The numbers in this table are calculated, not measured: volume per atom and density for 10 crystals of space group R3m, from PBE+D3 runs in SIESTA. The column for mean atomic mass is just taken from the formula, no calculation involved.

```
crystal     volume per atom (Å³)  density (g/cm³)  mean atomic mass (u)
Hg5TeSeS3                 28.274            7.668                   131
AlGa2InSb4                31.431            5.074                    96
In2AsP                    27.842            5.003                    84
MgZn3CdSe5                24.973            4.839                    73
GaAgBrN                   17.672            6.378                    68
MgZnIN                    16.950            5.648                    58
ZnCdO2                    14.161            6.150                    52
Al2GaInP4                 22.127            3.400                    45
Mg3Zn4O7                  12.197            4.341                    32
Al7BP8                    19.717            2.355                    28
```

- AlGa2InSb4 comes out with the largest volume per atom, 31.431 Å³. The smallest volume per atom belongs to Mg3Zn4O7, at 12.197 Å³.
- There is a general tendency for a larger volume per atom to come with a higher mean atomic mass.
- Al7BP8 and ZnCdO2 don't fit this. The volume per atom of Al7BP8 is larger (19.717 Å³ vs. 14.161 Å³), but its mean atomic mass of 28 u is lower than the 52 u of ZnCdO2.